### Table of computed density and formation energy for crystals that contain selenium

Below we give the density and formation energy for 14 crystals that contain selenium, as calculated with PBE+D4 in VASP. The mean atomic mass column reflects the composition only and is not a result of the calculations.

| crystal | mean atomic mass (u) | density (g/cm³) | formation energy (eV/atom) |
|---|---|---|---|
| ZnSe (wurtzite) | 72.18 | 5.272 | -0.67 |
| ZnCdSe2 (P3m1) | 83.93 | 5.436 | -0.59 |
| Cd3SeS2 (C2) | 80.05 | 6.042 | -0.58 |
| CdSe (zinc blende) | 95.69 | 5.532 | -0.55 |
| In2SeS (P-6m2) | 85.17 | 5.124 | -0.53 |
| GaInSe3 (R3m) | 84.29 | 5.536 | -0.51 |
| Ga3InSe4 (P3m1) | 79.98 | 5.229 | -0.51 |
| GaInSe2 (R3m) | 85.62 | 5.348 | -0.48 |
| ZnSe (NiAs type) | 72.18 | 6.380 | -0.42 |
| GaSe (rock salt) | 74.35 | 6.142 | -0.40 |
| GaSe (NiAs type) | 74.35 | 6.042 | -0.38 |
| In2TeSe (R3m) | 109.05 | 5.637 | -0.36 |
| Bi6Te5Se (P3m1) | 164.24 | 8.303 | -0.23 |
| BiSb5Te5Se (P3m1) | 127.90 | 6.921 | -0.13 |

The density and the formation energy follow a common trend: where the density is higher, the formation energy is usually higher too. Cd3SeS2 and GaInSe2 illustrate a departure: the density is 6.042 g/cm³ for Cd3SeS2 and 5.348 g/cm³ for GaInSe2, but the formation energy of Cd3SeS2 (-0.58 eV/atom) is lower than that of GaInSe2 (-0.48 eV/atom).